Defect formation energy and gap between filled and empty levels across point defects in crystals that contain selenium

Table entries give the defect formation energy and gap between filled and empty levels for 18 point defects in crystals that contain selenium. These values come from PBEsol calculations carried out in Quantum ESPRESSO.

```
crystal     crystal structure                                                                       defect  defect formation energy (eV)  gap between filled and empty levels (eV)
ZnBeSe2                  P3m1                                          Be-on-Zn antisite, cell of 36 atoms                         -0.36                                      2.27
Zn2SeS                    R3m                                                 Se vacancy, cell of 27 atoms                          3.08                                      2.09
Mg2Zn2SeS3               P3m1                   Mg-on-Zn antisite (next to 1 S and 3 Se), cell of 32 atoms                         -0.99                                      1.98
Cs2Se                    Pnma                                            Se interstitial, cell of 25 atoms                          3.12                                      1.96
Cd3SeS2                  P31m                                    S vacancy (site 2 of 2), cell of 35 atoms                          2.51                                      1.41
Zn2TeSe                   R3m  Se interstitial, +0.5% biaxial strain in the (0001) plane, cell of 29 atoms                          1.49                                      0.89
Cd2TeSe                 P-4m2                                          Cd-on-Te antisite, cell of 32 atoms                          2.24                                      0.60
Sb4Te5Se                   Cm                                   Te vacancy (site 1 of 5), cell of 29 atoms                          1.28                                      0.18
HgSe                    I-4m2       Hg vacancy, −0.75% biaxial strain in the (001) plane, cell of 31 atoms                          1.40                                      0.00
Zn4SeS3                  P3m1                                   Zn vacancy (site 4 of 4), cell of 31 atoms                          3.18                                      0.00
Se                     P3_221                                            Li interstitial, cell of 28 atoms                         -0.52                                      0.00
InAgSe2                 I-42d                                                 In vacancy, cell of 31 atoms                          3.30                                      0.00
SnPb4TeSe4                R3m                                            Sn interstitial, cell of 31 atoms                          2.45                                      0.00
Hg4TeSeS2               P-4m2                                          Se-on-Te antisite, cell of 32 atoms                         -0.24                                      0.00
FeSbSe3                    R3                                            Sb interstitial, cell of 31 atoms                          1.21                                      0.00
InCuSe2                 I-42d                                          Cu-on-In antisite, cell of 32 atoms                          1.14                                      0.00
GeSn4Te4Se                R3m                                   Sn vacancy (site 3 of 4), cell of 29 atoms                          0.86                                      0.00
ZnHgSeS                  P3m1                          Zn vacancy (next to 3 S and 1 Se), cell of 31 atoms                          2.90                                      0.00
```

The defect formation energy ranges from -0.99 eV for the Mg-on-Zn antisite in Mg2Zn2SeS3 to 3.30 eV for the In vacancy in InAgSe2. In this table, the defect formation energy and the gap between filled and empty levels show no clear relation. With defect formation energies of 3.12 eV and 3.18 eV, the Se interstitial in Cs2Se and the Zn vacancy in Zn4SeS3 are close in defect formation energy. In gap between filled and empty levels they are far apart, at 1.96 eV and 0.00 eV.